For 8 crystals that contain carbon, the effective electron mass, elastic constant C44 and effective hole mass were calculated with PBE using VASP, and the table gives the results.

```json
[
  {"crystal": "SiPbC2 (R3m)", "electron mass (mₑ)": 0.27, "C44 (GPa)": 76, "hole mass (mₑ)": 0.24},
  {"crystal": "SiPbC2 (P6_3mc)", "electron mass (mₑ)": 0.30, "C44 (GPa)": 77, "hole mass (mₑ)": 0.26},
  {"crystal": "Si3SnC4 (R3m)", "electron mass (mₑ)": 0.31, "C44 (GPa)": 121, "hole mass (mₑ)": 0.56},
  {"crystal": "Si2GeC3 (P3m1)", "electron mass (mₑ)": 0.37, "C44 (GPa)": 149, "hole mass (mₑ)": 0.51},
  {"crystal": "SiC7 (P-43m)", "electron mass (mₑ)": 0.42, "C44 (GPa)": 378, "hole mass (mₑ)": 0.42},
  {"crystal": "SiGeC6 (P-4m2)", "electron mass (mₑ)": 0.50, "C44 (GPa)": 275, "hole mass (mₑ)": 0.42},
  {"crystal": "Si3GeC4 (P3m1)", "electron mass (mₑ)": 0.51, "C44 (GPa)": 149, "hole mass (mₑ)": 0.61},
  {"crystal": "CO2 (P4_12_12)", "electron mass (mₑ)": 1.02, "C44 (GPa)": 186, "hole mass (mₑ)": 1.47}
]
```

Where the effective electron mass is larger, the elastic constant C44 is usually higher too. Compare Si3GeC4 with SiC7: the effective electron mass is 0.51 mₑ against 0.42 mₑ, while the elastic constant C44 is 149 GPa against 378 GPa, so Si3GeC4 has the lower elastic constant C44 despite the larger effective electron mass.